Band gap and mean nearest-neighbour distance of crystals of space group C2/m that contain germanium

For this exercise we computed the band gap and mean nearest-neighbour distance of 9 crystals of space group C2/m that contain germanium with rev-vdW-DF2, using CP2K, and collected the results in the following table. The mean atomic mass is included for comparison. It follows from the formula rather than from any calculation.

```
crystal     mean atomic mass (u)  band gap (eV)  mean nearest-neighbour distance (Å)
GeSn3O4                     61.6           1.68                                2.098
SiGe4SnN8                   39.2           1.10                                1.954
HfSiGe4N8                   43.5           0.86                                1.941
ZrSiGe4N8                   37.3           0.64                                1.943
SiGe4PbN8                   45.6           0.52                                1.964
Ge6Te2SeS3                  72.2           0.19                                2.723
SiGe4                       63.7           0.16                                2.447
GeSeS                       61.2           0.00                                2.506
W3Si4Ge2                    89.9           0.00                                2.620
```

If you plot the band gap against the mean nearest-neighbour distance, most points follow a falling trend, so a larger mean nearest-neighbour distance usually means a smaller band gap. Not every pair follows the trend. Compare GeSn3O4 and ZrSiGe4N8: the mean nearest-neighbour distance is 2.098 Å for GeSn3O4 and 1.943 Å for ZrSiGe4N8, while the band gap is 1.68 eV and 0.64 eV, so here the band gap is larger for the crystal whose mean nearest-neighbour distance is larger.